Computed formation energy and density of states near the Fermi level for a set of crystals that contain molybdenum

The following table reports calculated formation energy and density of states near the Fermi level for 19 crystals that contain molybdenum, obtained with r2SCAN in VASP 6.6.1.

```
crystal    structure  formation energy (eV/atom)  DOS within 0.2 eV of the Fermi level (states/eV per atom)
WMo             P3m1                        0.44                                                       0.72
RuMoN          I-4m2                        0.02                                                       0.78
TiMo3           Cmmm                       -0.06                                                       0.84
TaMo3           R-3m                       -0.10                                                       0.42
Ta2Mo3          C2/m                       -0.11                                                       0.53
TaNb4Mo5      P4/mmm                       -0.15                                                       0.63
TiTa4Mo5      P4/mmm                       -0.15                                                       0.89
PtMo         WC type                       -0.15                                                       0.73
Pt2WMo            Pm                       -0.18                                                       0.71
TaW2MoC4        Amm2                       -0.23                                                       0.36
MoPbS4          Cmmm                       -0.24                                                       0.43
WMoSi3Ge        Amm2                       -0.27                                                       0.08
WMo3N2          Imm2                       -0.29                                                       0.51
WMoN2           Pmma                       -0.39                                                       0.41
ZrTiMoSi6         P2                       -0.46                                                       0.25
TiMoC          I-4m2                       -0.47                                                       0.53
Ta3Mo3C2N         P3                       -0.53                                                       0.41
VMo3N4         P-3m1                       -0.72                                                       0.40
Hf2MoCN2       P-3m1                       -1.17                                                       0.37
```

The density of states near the Fermi level ranges from 0.08 states/eV per atom for WMoSi3Ge to 0.89 states/eV per atom for TiTa4Mo5. For the majority of entries, a crystal whose density of states near the Fermi level is higher than that of another also has a higher formation energy. Comparing TiMoC and TaW2MoC4 shows a deviation from this behaviour, since TiMoC combines a higher density of states near the Fermi level (0.53 states/eV per atom against 0.36 states/eV per atom) with a formation energy that is lower (-0.47 eV/atom against -0.23 eV/atom).